# Crystals with the rock-salt structure and their density and lattice parameter a

We calculated the density and lattice parameter a of 7 crystals with the rock-salt structure with r2SCAN+rVV10 in VASP. The results are collected in the table below.

```
crystal  density (g/cm³)  a (Å)
TiN                5.423   4.23
ZrC                6.581   4.71
LiI                4.176   5.97
TiC                4.916   4.33
HfC               12.769   4.63
SnSb               6.995   6.11
YN                 5.859   4.89
```

The highest density in the table belongs to HfC (12.769 g/cm³), and the lowest to LiI (4.176 g/cm³). There is no clear trend linking the lattice parameter a to the density in this set of crystals. The 3 crystals that contain carbon have a mean density of 8.089 g/cm³. The mean for the other crystals is 5.613 g/cm³.